This report covers 7 crystals of space group C2 that contain tungsten. For each of them I calculated the lattice parameter b and volume per atom with r2SCAN in GPAW 26.7.0, and the table gives the values.

| crystal | b (Å) | volume per atom (Å³) |
|---|---|---|
| ZrWSi2Ge2 | 8.92 | 15.9 |
| HfWSi2Ge2 | 8.92 | 15.7 |
| TaWSi2Ge2 | 8.75 | 15.0 |
| TiWSi2Ge2 | 8.59 | 14.7 |
| Pd5Pt3W4 | 8.26 | 15.0 |
| Ti2WSi5Ge | 8.20 | 14.0 |
| TaNb2Al2W3 | 7.17 | 16.3 |

I looked for a trend between lattice parameter b and volume per atom but found none that is clear in these data. I should add that these calculations say nothing about whether every one of these crystals can be made. Some exist only on paper.